Exercise: comparing formation energy, effective hole mass and shear modulus across crystals that contain gallium

We start from a table of 11 crystals that contain gallium. For each one it gives the formation energy, effective hole mass and shear modulus, as calculated with PBE in the unnamed code.

| crystal | structure | formation energy (eV/atom) | hole mass (mₑ) | shear modulus (GPa) |
|---|---|---|---|---|
| YAlGa4N6 | Cm | -0.724 | 1.5 | 77.67 |
| Sc3Zn2GaO8 | R-3m | -2.592 | 1.5 | 71.30 |
| Li3Al2GaO6 | C2/m | -2.445 | 1.4 | 87.72 |
| Al3GaB2N6 | Cm | -0.918 | 0.8 | 126.84 |
| Ga4Te5S | P1 | -0.354 | 0.7 | 14.51 |
| Sc4AlGaN6 | C2/m | -1.412 | 0.5 | 125.76 |
| ScGa3In2N6 | Cm | -0.400 | 0.5 | 65.10 |
| Al3GaIn2P6 | Cm | -0.453 | 0.3 | 41.31 |
| Al2Ga3AsP4 | R3m | -0.487 | 0.2 | 47.43 |
| AlGa2In2P5 | I-4m2 | -0.373 | 0.2 | 40.43 |
| GaCuSeS | P-4 | -0.525 | 0.2 | 31.98 |

- Here the formation energy and the shear modulus tend to move in opposite directions.
- Check Al3GaB2N6 and Sc3Zn2GaO8 for yourself. Al3GaB2N6 has the higher formation energy (-0.918 eV/atom, against -2.592 eV/atom for Sc3Zn2GaO8), yet its shear modulus (126.84 GPa) is higher than that of Sc3Zn2GaO8 (71.30 GPa).
- Likewise, ScGa3In2N6 and GaCuSeS do not follow the tendency. For ScGa3In2N6 we find a formation energy of -0.400 eV/atom and a shear modulus of 65.10 GPa, for GaCuSeS a formation energy of -0.525 eV/atom and a shear modulus of 31.98 GPa. So ScGa3In2N6 has the higher formation energy, while its shear modulus is higher.
- Splitting the table helps: the 4 crystals that contain nitrogen average 98.84 GPa in shear modulus, while the others average 47.81 GPa.

The calculations say nothing about whether each of these crystals can be made. Some of them exist only on paper so far.